# Table of minimum direct gaps: crystals of space group Cmmm

This memo covers 8 crystals of space group Cmmm. Their minimum direct gaps were calculated with VASP 6.6.1 using AM05, and the results are tabulated below. Before these calculations, all structures had been relaxed using PBE. The mean atomic mass column comes from the formula alone and involves no calculation.

| crystal | minimum direct gap (eV) | mean atomic mass (u) |
|---|---|---|
| Ta2O5 | 2.703 | 63.13 |
| SiSn3O8 | 1.051 | 42.68 |
| Ti2Sn3O10 | 1.539 | 40.79 |
| Hf2Sn3O10 | 2.134 | 58.21 |
| Ba4SrZr5O15 | 3.261 | 53.32 |
| Cs3RbF4 | 5.328 | 70.02 |
| Zr2Sn3O10 | 2.173 | 46.57 |
| Ba2I2O | 2.581 | 108.89 |

On the whole, crystals with a higher mean atomic mass also have a larger minimum direct gap. Ba2I2O and Ba4SrZr5O15 are an exception: the mean atomic mass of Ba2I2O is higher (108.89 u against 53.32 u), but its minimum direct gap of 2.581 eV is smaller than that of Ba4SrZr5O15 (3.261 eV). The largest minimum direct gap belongs to Cs3RbF4 (5.328 eV) and the smallest to SiSn3O8 (1.051 eV). In the series Ti2Sn3O10 1.539 eV, Zr2Sn3O10 2.173 eV, Hf2Sn3O10 2.134 eV, one element is replaced by the next one down its group, but the minimum direct gap neither rises nor falls throughout.